### Table of electron affinity, minimum direct gap and ionisation energy for films that contain sulfur

For 8 films that contain sulfur, electron affinity, minimum direct gap and ionisation energy were calculated with LDA using CP2K. The results are listed below. All structures had been relaxed with HSE06 before these calculations.

<table>
<tr><th>crystal</th><th>crystal structure</th><th>film</th><th>electron affinity (eV)</th><th>minimum direct gap (eV)</th><th>ionisation energy (eV)</th></tr>
<tr><td>Cd3Hg2SeS4(100)</td><td>I-4m2</td><td>8.3 Å</td><td>4.8</td><td>0.92</td><td>5.70</td></tr>
<tr><td>Zn3HgS4(11-20)</td><td>P3m1</td><td>5.8 Å</td><td>4.2</td><td>2.01</td><td>6.17</td></tr>
<tr><td>AlAgHg2S4(100)</td><td>I-42m</td><td>11.5 Å</td><td>5.2</td><td>1.15</td><td>6.32</td></tr>
<tr><td>Bi2SO2(100)</td><td>Pnnm</td><td>3.8 Å</td><td>3.8</td><td>1.48</td><td>5.25</td></tr>
<tr><td>YS2(010)</td><td>C2/m</td><td>8.5 Å</td><td>3.5</td><td>1.68</td><td>5.13</td></tr>
<tr><td>Zn2Cd3Te3S2(11-20)</td><td>R3m</td><td>8.5 Å</td><td>4.1</td><td>1.46</td><td>5.59</td></tr>
<tr><td>Ag2SnSeS2(100)</td><td>Cmc2_1</td><td>18.3 Å</td><td>4.9</td><td>0.51</td><td>5.45</td></tr>
<tr><td>Mg2CdSeS2(010)</td><td>Cmc2_1</td><td>3.6 Å</td><td>3.5</td><td>2.85</td><td>6.27</td></tr>
</table>

Electron affinity generally runs against minimum direct gap: crystals whose minimum direct gap is larger mostly have a smaller electron affinity. Zn3HgS4(11-20) and Bi2SO2(100) do not fit this pattern. Minimum direct gap is larger for Zn3HgS4(11-20) (2.01 eV against 1.48 eV), while its electron affinity is larger (4.2 eV against 3.8 eV).